### Table of minimum direct gap, effective electron mass and effective hole mass across crystals of four elements

Using r2SCAN+rVV10 in VASP, we computed the minimum direct gap, effective electron mass and effective hole mass of 13 crystals of four elements. The table summarizes what came out. The structures used here were first relaxed with PBE. The tabulated values were then calculated on those fixed structures. The mean atomic mass follows from the formula, so it does not depend on the method used.

```
crystal,structure,mean atomic mass (u),minimum direct gap (eV),electron mass (mₑ),hole mass (mₑ)
LaLuAl2O6,I-42m,46,4.32,0.692,1.1
LaScSb2O6,R3m,52,3.80,0.726,2.6
NaLuTi2O6,Amm2,39,3.33,1.868,1.5
NaMn2InS4,I-42m,47,2.42,0.478,2.0
TaPb2BiO6,Amm2,90,2.27,0.574,0.7
NaMn2InSe4,I-42m,70,2.05,0.354,2.0
SrCd4PbO6,Cmmm,70,1.65,0.265,0.8
Zr2Rh2BiSb,R3m,120,1.57,1.580,0.4
KNa2SbCl6,P4/m,42,1.40,0.249,0.5
Y6ScInN8,C2/m,50,1.11,0.293,0.6
KNa2SbBr6,P4/m,69,1.01,0.192,0.4
AlGa2P2N,Imm2,40,0.67,0.140,0.3
KNa2SbI6,P4/m,97,0.57,0.126,0.8
```

In most rows, a larger minimum direct gap is paired with a larger effective hole mass. Treat this as a tendency, not a rule. A counterexample: Zr2Rh2BiSb (minimum direct gap 1.57 eV, effective hole mass 0.4 mₑ) and KNa2SbI6 (minimum direct gap 0.57 eV, effective hole mass 0.8 mₑ). The minimum direct gap of Zr2Rh2BiSb is larger, yet its effective hole mass is smaller.

The effective hole mass spans a range from 0.3 mₑ for AlGa2P2N up to 2.6 mₑ for LaScSb2O6. Do not expect a simple group trend in KNa2SbCl6 0.5 mₑ, KNa2SbBr6 0.4 mₑ, KNa2SbI6 0.8 mₑ. The effective hole mass does not move consistently in one direction as the element changes.

Keep in mind that these calculations say nothing about whether every crystal listed can actually be made. Some are known only on paper.